Computed volume per atom, band gap and density across crystals of space group P6_3/mmc

Using GPAW 26.7.0 with SCAN, the volume per atom, band gap and density were calculated for 9 crystals of space group P6_3/mmc, and the table below gives the values. As for the mean atomic mass, it follows from the formula rather than from the calculations.

```
crystal  mean atomic mass (u)  volume per atom (Å³)  band gap (eV)  density (g/cm³)
AlCuO2                   30.6                 9.944           2.21             5.12
AlAgO2                   41.7                11.023           1.85             6.28
Li3As                    23.9                16.029           1.03             2.48
Li3Bi                    57.4                21.096           0.66             4.52
Si                       28.1                20.061           0.66             2.32
TaGe                    126.8                21.264           0.00             9.90
ScP                      38.0                19.083           0.00             3.30
ZrP                      61.1                18.585           0.00             5.46
TaC                      96.5                12.892           0.00            12.43
```

A tendency can be seen for the mean atomic mass to be higher in crystals whose density is higher. An exception to the tendency is found in AlCuO2 and Li3Bi, where the density is higher for AlCuO2 (5.12 g/cm³ versus 4.52 g/cm³) while the mean atomic mass of AlCuO2 is lower (30.6 u versus 57.4 u). Although its atoms are heavier, Li3Bi is the less dense of the two. The reason is that they take up more room, with a volume per atom of 21.096 Å³ against 9.944 Å³ for AlCuO2, and density is mean atomic mass divided by volume per atom.